# Calculated volume per atom, density and formation energy across crystals of space group C2/m that contain tellurium

We compute the volume per atom, density and formation energy of 9 crystals of space group C2/m that contain tellurium with PBEsol, using VASP 6.6.1, and collect the results in the table. The mean atomic mass does not come from the calculations but follows from the formula.

| crystal | volume per atom (Å³) | density (g/cm³) | formation energy (eV/atom) | mean atomic mass (u) |
|---|---|---|---|---|
| Sb2Te2Se | 29.8 | 6.4 | -0.15 | 115.54 |
| NbSn2Te6 | 29.3 | 6.9 | -0.20 | 121.77 |
| Sn2TeSe | 28.6 | 6.4 | -0.36 | 111.00 |
| GeSnTe2 | 28.4 | 6.5 | -0.17 | 111.63 |
| Pb7Te2S5 | 27.8 | 8.0 | -0.47 | 133.28 |
| Cd2Sn2Te3Se | 27.8 | 6.9 | -0.32 | 115.50 |
| Ag3BiTe4 | 26.4 | 8.2 | -0.06 | 130.37 |
| Ag3SbTe4 | 25.5 | 7.8 | -0.04 | 119.47 |
| Cu3SbTe4 | 22.9 | 7.5 | 0.02 | 102.85 |

The volume per atom ranges from 22.9 Å³ for Cu3SbTe4 to 29.8 Å³ for Sb2Te2Se. Where the density is higher, the volume per atom is usually smaller. An exception is Pb7Te2S5, whose density of 8.0 g/cm³ is higher than that of Cu3SbTe4 (7.5 g/cm³), while its volume per atom, 27.8 Å³, is larger than that of Cu3SbTe4, 22.9 Å³. Although the atoms of Pb7Te2S5 take up more room than those of Cu3SbTe4, Pb7Te2S5 has the higher density. Density is mean atomic mass over volume per atom, and the mean atomic mass of Pb7Te2S5 (133.28 u) exceeds that of Cu3SbTe4 (102.85 u). Averaged over the 4 crystals that contain tin, the volume per atom comes to 28.5 Å³, against 26.5 Å³ for the rest.